# Crystals that contain copper: Fermi velocity, electron–phonon coupling constant and mean nearest-neighbour distance

The table below lists Fermi velocity, electron–phonon coupling constant and mean nearest-neighbour distance for 7 crystals that contain copper, calculated with r2SCAN in the unnamed code.

```
crystal,structure,mean Fermi velocity (×10⁵ m/s),electron–phonon coupling λ,mean nearest-neighbour distance (Å)
AlCu2Ag,P4mm,11.36,0.3,2.55
TaAl2Cu,P4/mmm,6.85,0.2,2.73
AlNiCu2,P4/mmm,5.81,0.2,2.50
CuPtMo2,Pmm2,4.09,0.4,2.67
Cu3Rh,Cmmm,4.05,0.3,2.57
Cu2Rh,Immm,3.19,0.3,2.58
NiCu2Pt,P4/mmm,3.06,0.2,2.57
```

I see no consistent connection between electron–phonon coupling constant and mean nearest-neighbour distance in these data. The mean nearest-neighbour distance of TaAl2Cu is the largest in the set (2.73 Å), and that of AlNiCu2 is the smallest (2.50 Å).